## Calculated values: surface energy and work function of films with (110) faces

Calculation setup: PBEsol, code VASP. The table gives surface energy and work function for 14 films with (110) faces.

| crystal | crystal structure | film | surface energy (J/m²) | work function (eV) |
|---|---|---|---|---|
| NiPdSi2(110) | Pmm2 | 9.1 Å | 1.0 | 4.8 |
| TiGa(110) | P4/mmm | 21.6 Å | 1.6 | 4.1 |
| TiN(110) | rock salt | 8.9 Å | 2.9 | 3.1 |
| TiCuRu2(110) | P4/mmm | 8.7 Å | 2.2 | 4.6 |
| TiC(110) | rock salt | 9.1 Å | 4.0 | 3.9 |
| Y2Sc3N5(110) | I4/mmm | 9.3 Å | 1.1 | 3.2 |
| Mn2CoAu(110) | P4/mmm | 4.2 Å | 1.8 | 4.6 |
| FeSi(110) | CsCl type | 5.8 Å | 2.1 | 5.0 |
| NaPb(110) | P4/mmm | 4.8 Å | 0.3 | 3.3 |
| RuO2(110) | I4_1/amd | 5.4 Å | 1.7 | 4.8 |
| Pd(110) | fcc | 21.9 Å | 2.1 | 4.9 |
| CuPd(110) | CsCl type | 14.7 Å | 1.7 | 5.2 |
| FeCo(110) | CsCl type | 9.9 Å | 2.6 | 5.0 |
| NiSi(110) | Pnma | 8.4 Å | 2.2 | 4.7 |

Sorted by work function, the surface energy values are scattered without a clear pattern.